Listed below are the mean nearest-neighbour distance and refractive index of 9 crystals that contain sulfur. The values were calculated with the unnamed plane-wave code at the PBE level. It should be kept in mind that such calculations do not show whether every one of these crystals can be made. Some of them exist only on paper.

\begin{tabular}{lrr}
\hline
crystal & mean nearest-neighbour distance (Å) & long-wavelength refractive index \\
\hline
CaSO4 (F-43m) & 1.608 & 1.357 \\
K2NaLiAu4S4 (Imm2) & 2.528 & 2.160 \\
MgCdS2 (P3m1) & 2.495 & 2.216 \\
MgZn4S5 (R3m) & 2.365 & 2.348 \\
MgZn2Cd2S5 (R3m) & 2.422 & 2.364 \\
Ga2CdS4 (I-4) & 2.347 & 2.420 \\
Mg3Zn3TeSe3S2 (P31m) & 2.463 & 2.427 \\
ZrP2S6 (P4\_2/m) & 2.098 & 2.470 \\
ZnPb3Se3S (R3m) & 2.596 & 2.974 \\
\hline
\end{tabular}

The refractive indices are not ordered in any evident manner by the mean nearest-neighbour distances. The upper end of the mean nearest-neighbour distance range is occupied by ZnPb3Se3S (2.596 Å) and the lower end by CaSO4 (1.608 Å).